The table below lists the gap between filled and empty levels and outward shift of the neighbours of 6 point defects in crystals that contain bromine, calculated with r2SCAN in GPAW 26.7.0.

| crystal | crystal structure | defect | gap between filled and empty levels (eV) | mean outward shift of neighbours (Å) |
|---|---|---|---|---|
| RbBr | rock salt | Rb vacancy, cell of 31 atoms | 0.0 | 0.113 |
| Sr3AsBr3 | Pm-3m | As vacancy, cell of 27 atoms | 0.0 | 0.071 |
| LiBr | rock salt | Li vacancy, cell of 53 atoms | 0.0 | 0.066 |
| CaBr2 | P4_2/mnm | Br vacancy, cell of 23 atoms | 0.9 | −0.120 |
| SrHBr | P4/nmm | H vacancy, cell of 23 atoms | 1.3 | 0.033 |
| Na6BrClO2 | Fm-3m | Br-on-Cl antisite, cell of 40 atoms | 2.6 | 0.022 |

The outward shift of the neighbours ranges from −0.120 Å for the Br vacancy in CaBr2 to 0.113 Å for the Rb vacancy in RbBr. The outward shift of the neighbours and the gap between filled and empty levels broadly move in opposite directions. Crystals with a larger outward shift of the neighbours mostly have a smaller gap between filled and empty levels. This does not hold for the H vacancy in SrHBr and the Br vacancy in CaBr2. Although the outward shift of the neighbours of the H vacancy in SrHBr is larger (0.033 Å compared with −0.120 Å), its gap between filled and empty levels is larger (1.3 eV compared with 0.9 eV).